The 8 crystals of space group Pmm2 in the table below were treated with MACE-MPA-0 in MACE, and their calculated transverse speed of sound and maximum zone-centre phonon frequency without LO shift are listed.

```
crystal      transverse speed of sound (km/s)  max. phonon at Γ, no LO shift (cm⁻¹)
TaNb3Sb4                                2.725                                209.49
Fe3Ni4Pd4Pt                             2.801                                242.61
Co6NiRu                                 3.221                                268.12
ScTaAlGa                                2.861                                272.56
Ni2SiGe                                 2.735                                323.33
ZrTi2NbSi8                              4.593                                406.13
Al3BSb2As2                              2.492                                418.19
GaB3SbAs3                               2.942                                468.76
```

GaB3SbAs3 shows the highest maximum zone-centre phonon frequency without LO shift (468.76 cm⁻¹) and TaNb3Sb4 the lowest (209.49 cm⁻¹). No clear relationship between the maximum zone-centre phonon frequency without LO shift and the transverse speed of sound is apparent in this table.